# Data brief: effective electron mass and band gap of crystals that contain oxygen

The effective electron mass and band gap of 8 crystals that contain oxygen were computed at the PBE level with VASP. The table below gives the results. Before these calculations, the structures were relaxed with PBEsol.

```
crystal            electron mass (mₑ)  band gap (eV)
La2ReO5 (P4/n)                    1.1           0.85
MgZnGeO3 (P3m1)                   0.7           0.61
Si2CO6 (C222)                     0.5           5.88
TiSnPb2O6 (R3m)                   0.9           2.57
TaNbV2O10 (P1)                    1.3           1.69
Sr3Nb2O8 (R-3m)                   0.4           4.38
BaSrZr2O6 (Fm-3m)                 0.5           3.29
Ca2LaTaO6 (Pmm2)                  0.6           2.35
```

In general, the effective electron mass was smaller where the band gap was larger. TaNbV2O10 (band gap 1.69 eV, effective electron mass 1.3 mₑ) and MgZnGeO3 (band gap 0.61 eV, effective electron mass 0.7 mₑ) did not fit: the crystal with the larger band gap had the larger effective electron mass. Whether every crystal listed here can be synthesised was not established by the calculations. Some are known only as hypothetical structures.